# Phosphorus-doped crystals: substitution energy and distance to the site's neighbours

For 15 phosphorus-doped crystals we calculated the substitution energy and distance to the site's neighbours with PBE in VASP, and the table collects those values.

\begin{tabular}{lrrrr}
\hline
crystal & crystal structure & defect & substitution energy (eV) & mean distance to neighbours (Å) \\
\hline
In2TeC & R3m & P-doped, cell of 28 atoms & -2.640 & 2.6704 \\
CaMgAsBr & Pmm2 & P-doped, cell of 32 atoms & -0.056 & 2.5999 \\
TaNbO5 & Pmn2\_1 & P-doped, cell of 28 atoms & 6.252 & 2.5844 \\
Si3Ge & R3m & P-doped, +1.5\% biaxial strain in the (0001) plane, cell of 28 atoms & 0.351 & 2.4191 \\
HfMoCN & P3m1 & P-doped, cell of 36 atoms & 2.032 & 2.4021 \\
Ta4C3 & R3m & P-doped, cell of 28 atoms & 2.013 & 2.3725 \\
Si5Ge3 & P3m1 & P-doped, −3\% biaxial strain in the (0001) plane, cell of 32 atoms & 0.284 & 2.3693 \\
GeSn3O8 & Immm & P-doped, cell of 24 atoms & 5.598 & 2.3465 \\
CdCu2GeS4 & Pmn2\_1 & P-doped, cell of 32 atoms & 1.124 & 2.3230 \\
TaSiC2 & P6\_3mc & P-doped, cell of 32 atoms & -0.023 & 2.2714 \\
Si4Ge2SnC3 & R3m & P-doped, cell of 30 atoms & -0.784 & 2.2661 \\
Si2SnC3 & Imm2 & P-doped, cell of 30 atoms & 1.550 & 2.1899 \\
IrO2 & P4\_2/mnm & P-doped, cell of 24 atoms & 2.153 & 2.1294 \\
Ir3WO8 & Cmmm & P-doped, cell of 24 atoms & 1.570 & 2.1237 \\
LaB4C2 & Amm2 & P-doped, cell of 28 atoms & 1.762 & 1.9770 \\
\hline
\end{tabular}

Knowing the substitution energy of a crystal in this table doesn't really tell you much about its distance to the site's neighbours. The substitution energy spans from -2.640 eV for P-doped In2TeC up to 6.252 eV for P-doped TaNbO5. Take the 4 crystals that contain oxygen. Their mean substitution energy is 3.893 eV. For the remaining crystals it's 0.510 eV.

The defects are neutral, and their energies are for atoms exchanged with the pure elements.